**Calculated values of work function and density of states near the Fermi level for films that contain rhodium**

For 7 films that contain rhodium, the table gives the work function and density of states near the Fermi level as we calculate them with LDA, using VASP. These calculations start from structures that we relax beforehand with r2SCAN.

| crystal | crystal structure | film | work function (eV) | DOS within 0.2 eV of the Fermi level (states/eV per atom) |
|---|---|---|---|---|
| ThAlRh(10-10) | P-62m | 18.4 Å | 3.2 | 0.72 |
| LaRhSi(001) | P2_13 | 12.7 Å | 3.6 | 0.62 |
| Zr2Rh(101) | I4/mcm | 10.5 Å | 4.0 | 1.30 |
| LaRhGe3(100) | I4mm | 6.6 Å | 4.2 | 0.38 |
| RhPb(10-10) | P6/mmm | 16.4 Å | 4.4 | 0.54 |
| MnRhSb(110) | half-Heusler | 10.6 Å | 4.7 | 0.71 |
| NbRh(101) | P4/mmm | 9.1 Å | 4.9 | 1.00 |

The density of states near the Fermi level is highest for Zr2Rh(101), at 1.30 states/eV per atom, and lowest for LaRhGe3(100), at 0.38 states/eV per atom. No clear tendency connects work function and density of states near the Fermi level in the table.